We take 8 crystals of the CsCl type and compare their density of states near the Fermi level, Fermi velocity and lattice parameter a, calculated with BEEF-vdW using VASP. The mean atomic mass is not a calculated result. It follows directly from the formula.

```
crystal  DOS within 0.2 eV of the Fermi level (states/eV per atom)  mean Fermi velocity (×10⁵ m/s)   a (Å)  mean atomic mass (u)
NiAu                                                         1.589                           2.067  3.0866                   128
AuPt                                                         0.894                           3.951  3.2569                   196
VW                                                           0.863                           5.524  3.0850                   117
AuPd                                                         0.787                           4.087  3.2555                   152
FeCo                                                         0.786                           3.719  2.8518                    57
VMo                                                          0.715                           6.440  3.0754                    73
PbTe                                                         0.601                           5.414  4.0432                   167
VRe                                                          0.489                           5.078  3.0366                   119
```

The largest lattice parameter a belongs to PbTe, at 4.0432 Å, and the smallest lattice parameter a to FeCo, at 2.8518 Å. On the whole, the crystals with a higher mean atomic mass are also the ones with a larger lattice parameter a. Take AuPt and PbTe: the mean atomic mass is higher for AuPt (196 u against 167 u), but the lattice parameter a is smaller (3.2569 Å against 4.0432 Å).